Computed values of change in volume per atom and distance to the site's neighbours for point defects in crystals that contain zirconium

Listed here are 17 point defects in crystals that contain zirconium together with their change in volume per atom and distance to the site's neighbours, each calculated with PBE in CP2K.

```
crystal      crystal structure                                               defect  change in volume (%)  mean distance to neighbours (Å)
Zr                        Cmcm  12.5% Ca, −1.5% biaxial strain in the (10-10) plane                   2.3                            3.237
Zr3Hf2Pb                 P-6m2                                             16.7% Ti                  -2.1                            3.141
Zr3Ag                   P4/mmm      16.7% Sc, −1% biaxial strain in the (001) plane                   0.6                            3.117
Zr10AlGaSn6              P-31m                                               10% Hf                  -0.3                            3.054
ZrSe2                   Pca2_1                            Y-doped, cell of 24 atoms                   1.6                            2.893
Zr2Ge2PCl                 P4mm                           Se-doped, cell of 24 atoms                   1.2                            2.857
ZrHf3Se8                 P-4m2                                             6.25% Cl                  -1.2                            2.755
ZrCuSiAs                P4/nmm                                             12.5% Ga                   0.3                            2.747
ZrTi2NbSi4                  Pm                                             6.25% Ge                   0.5                            2.666
ZrTiPb2O6                 P4mm                                              16.7% P                  19.4                            2.576
ZrTiRuN3                  P3m1                                              8.33% S                   6.9                            2.442
Ba3ZrTi2O9                Amm2                                              5.56% P                   5.0                            2.414
ZrHf2TiN4                 P2/m                                              6.25% O                   0.3                            2.354
Zr2TaC                P6_3/mmc                                              12.5% O                   0.0                            2.315
ZrNbCN                     R3m                                                25% B                   1.2                            2.281
ZrHfN2                   P-6m2                                              16.7% C                   1.4                            2.271
ZrHfO4                      Pc                                              6.25% F                   0.6                            2.210
```

The table does not suggest any clear connection between the change in volume per atom and the distance to the site's neighbours. The 3 crystals that contain oxygen have a mean change in volume per atom of 8.3 %, the remaining ones a mean of 0.9 %. ZrTiPb2O6 with 16.7% P shows the largest change in volume per atom, 19.4 %, whereas Zr3Hf2Pb with 16.7% Ti shows the smallest, -2.1 %.